Calculations with mBEEF in VASP provided the mean nearest-neighbour distance, formation energy and band gap of 10 crystals that contain selenium, which are presented in the following table.

| crystal | structure | mean nearest-neighbour distance (Å) | formation energy (eV/atom) | band gap (eV) |
|---|---|---|---|---|
| SnSeS | P4/mbm | 2.50 | -0.088 | 0.000 |
| InCuSe2 | R-3m | 2.70 | -0.231 | 0.000 |
| PbSeS | P4/mbm | 2.52 | -0.274 | 0.323 |
| Sn4Se7S | R3m | 2.67 | -0.326 | 0.938 |
| Sn2PbSe3 | P-3m1 | 3.03 | -0.382 | 0.000 |
| HfZnCu2Se4 | I-4 | 2.45 | -0.668 | 1.267 |
| AlSe | Pnnm | 2.42 | -0.764 | 1.940 |
| KInSe2 | R-3m | 2.93 | -0.933 | 1.781 |
| LiGaSe2 | I-42d | 2.45 | -1.018 | 2.820 |
| Li2Al2SeS3 | C2 | 2.31 | -1.438 | 4.279 |

The data suggest an inverse tendency: where the band gap is larger, the formation energy is usually lower. An exception is PbSeS. Its band gap (0.323 eV) is larger than that of Sn2PbSe3 (0.000 eV), yet its formation energy, -0.274 eV/atom, is higher than the -0.382 eV/atom of Sn2PbSe3. Taking separately the 3 crystals that contain tin, one finds a mean band gap of 0.313 eV for them and of 1.773 eV for the rest.